### Computed work function and density of states near the Fermi level for films with (100) faces

For 16 films with (100) faces, the work function and density of states near the Fermi level were calculated with r2SCAN+rVV10 using VASP, and the results are collected in the table below. The crystal structures used in these calculations had previously been relaxed with PBEsol.

| crystal | crystal structure | film | work function (eV) | DOS within 0.2 eV of the Fermi level (states/eV per atom) |
|---|---|---|---|---|
| WO2(100) | rutile | 12.4 Å | 6.149 | 0.320 |
| Ru2SO3(100) | – | 9 Å, S at the surface | 5.648 | 0.586 |
| OsB2(100) | Pmmn | 8.6 Å | 5.177 | 0.226 |
| IrRe3(100) | I4/mmm | 5.8 Å | 5.085 | 1.236 |
| RuB2(100) | – | 7 Å, Ru at the surface | 4.958 | 0.271 |
| Cu3Sn(100) | Pmmn | 8.5 Å | 4.747 | 0.300 |
| Ga5W2(100) | – | 14 Å, Ga at the surface | 4.747 | 0.488 |
| LuOs2Si2(100) | I4/mmm | 6.2 Å | 4.627 | 0.683 |
| TiNiSi2(100) | Pmn2_1 | 3.8 Å | 4.599 | 0.522 |
| YCo2Ge2(100) | I4/mmm | 3.9 Å | 4.358 | 0.854 |
| In4Au(100) | C2/m | 12.3 Å | 4.208 | 0.441 |
| TiRuMo2N2(100) | Imm2 | 8.3 Å | 4.052 | 0.528 |
| TiSi(100) | Cmmm | 5.4 Å | 4.010 | 0.781 |
| La2Al6NiCu(100) | – | 8 Å, Ni at the surface | 3.963 | 0.637 |
| ZrTiSi2(100) | – | 7 Å, Zr at the surface | 3.589 | 0.470 |
| Hf3C2N(100) | C2/m | 6.8 Å | 2.958 | 0.181 |

Among these crystals, the work function is largest for WO2(100) (6.149 eV) and smallest for Hf3C2N(100) (2.958 eV). Within this table, the work function and the density of states near the Fermi level show no clear relation to each other. OsB2(100) and IrRe3(100) have nearly the same work function (5.177 eV and 5.085 eV), yet their density of states near the Fermi level differs clearly (0.226 states/eV per atom against 1.236 states/eV per atom).